## Properties of crystals of space group P2_1/m that contain oxygen: transverse speed of sound, bulk modulus and Young's modulus

Calculations with MACE-MPA-0 in MACE 0.3.16 supplied the transverse speed of sound, bulk modulus and Young's modulus shown below for 9 crystals of space group P2_1/m that contain oxygen.

| crystal | transverse speed of sound (km/s) | bulk modulus (GPa) | Young's modulus (GPa) |
|---|---|---|---|
| BeAl2O4 | 4.9 | 156.9 | 177.7 |
| BeAlGaO4 | 4.0 | 146.4 | 156.4 |
| Y2O3 | 2.6 | 138.7 | 98.5 |
| TiVO4 | 3.0 | 106.8 | 68.0 |
| Y2Si2O7 | 3.8 | 104.5 | 146.6 |
| MnCrO4 | 3.5 | 103.2 | 141.2 |
| LaScO3 | 3.0 | 96.0 | 114.2 |
| YCdBrO2 | 1.8 | 44.9 | 43.2 |
| Li4H3IO3 | 1.9 | 19.1 | 21.0 |

- Crystals with a higher bulk modulus tend to have a higher Young's modulus as well, although the relation is not strict.
- One exception is Y2O3: its bulk modulus of 138.7 GPa is higher than the 104.5 GPa of Y2Si2O7, but its Young's modulus, 98.5 GPa, is lower than that of Y2Si2O7, 146.6 GPa.
- The bulk modulus ranges from 19.1 GPa for Li4H3IO3 to 156.9 GPa for BeAl2O4.